For 14 crystals that contain hafnium, the table gives the formation energy and mean nearest-neighbour distance as calculated with r2SCAN using the unnamed plane-wave code. The mean atomic mass is not a calculated result but follows from the formula. The calculations do not establish that each of these crystals can be made, and some exist only on paper.

```
crystal             formation energy (eV/atom)  mean nearest-neighbour distance (Å)  mean atomic mass (u)
HfGeO4 (P-4m2)                          -2.517                                 1.93                    53
ZrHf2SiO8 (Pmm2)                        -3.201                                 1.97                    50
HfSnO4 (Cm)                             -2.716                                 1.99                    60
Hf3NbO8 (P2/m)                          -3.467                                 2.06                    63
Mg2HfNbO6 (P4/mmm)                      -2.561                                 2.15                    42
BaCaHf2O6 (I4mm)                        -3.578                                 2.16                    63
Zr3HfO8 (Pm-3m)                         -3.698                                 2.20                    48
Ba2HfTaO6 (Fm-3m)                       -3.383                                 2.22                    73
HfTa2Nb2C5 (Imm2)                       -0.816                                 2.23                    79
Hf3MoN4 (Pmn2_1)                        -1.357                                 2.24                    86
Zr2HfN3 (P2_1/m)                        -1.930                                 2.25                    67
ZrHfS4 (R-3m)                           -1.501                                 2.55                    66
ZrHf2SnSe8 (I-42m)                      -1.046                                 2.62                   100
HfTa2CrW2 (C2/m)                         0.142                                 2.71                   160
```

A higher mean atomic mass mostly goes with a larger mean nearest-neighbour distance. HfGeO4 has a higher mean atomic mass than Mg2HfNbO6 (53 u against 42 u). Its mean nearest-neighbour distance, at 1.93 Å, is nevertheless smaller than the 2.15 Å of Mg2HfNbO6. At 2.71 Å, the mean nearest-neighbour distance of HfTa2CrW2 is the largest in the table. That of HfGeO4, at 1.93 Å, is the smallest.